## Volume per atom, bulk modulus and Debye temperature for a set of crystals of space group Cmcm

This table covers 13 crystals of space group Cmcm. Its columns show the volume per atom, bulk modulus and Debye temperature. Each value is the result of a calculation with PBE, done in VASP.

<table>
<tr><th>crystal</th><th>volume per atom (Å³)</th><th>bulk modulus (GPa)</th><th>elastic Debye temperature (K)</th></tr>
<tr><td>Ag2S</td><td>22.55</td><td>25</td><td>139</td></tr>
<tr><td>Cu2S</td><td>16.90</td><td>50</td><td>253</td></tr>
<tr><td>Li2AgBi</td><td>21.81</td><td>30</td><td>194</td></tr>
<tr><td>K2AgBi</td><td>37.09</td><td>16</td><td>134</td></tr>
<tr><td>Li4SiO4</td><td>9.22</td><td>91</td><td>760</td></tr>
<tr><td>WO3</td><td>14.38</td><td>148</td><td>427</td></tr>
<tr><td>MgHf2O5</td><td>13.44</td><td>151</td><td>424</td></tr>
<tr><td>Na2PdAs2</td><td>23.37</td><td>26</td><td>155</td></tr>
<tr><td>K2LiSb</td><td>36.28</td><td>14</td><td>186</td></tr>
<tr><td>Au</td><td>18.02</td><td>136</td><td>141</td></tr>
<tr><td>Na2AgSb</td><td>26.85</td><td>25</td><td>202</td></tr>
<tr><td>NaLiH4Cl2O2</td><td>13.03</td><td>22</td><td>366</td></tr>
<tr><td>Si</td><td>21.98</td><td>78</td><td>559</td></tr>
</table>

In most cases, the crystal with the higher bulk modulus has the smaller volume per atom. Si and NaLiH4Cl2O2 go against the trend. The bulk modulus is 78 GPa for Si and 22 GPa for NaLiH4Cl2O2. But the volume per atom is 21.98 Å³ for Si and 13.03 Å³ for NaLiH4Cl2O2, so it is larger for Si. Split the table in two. The 4 crystals that contain oxygen average 103 GPa in bulk modulus, the rest 44 GPa. At the top for bulk modulus stands MgHf2O5, with 151 GPa. At the bottom stands K2LiSb, with 14 GPa.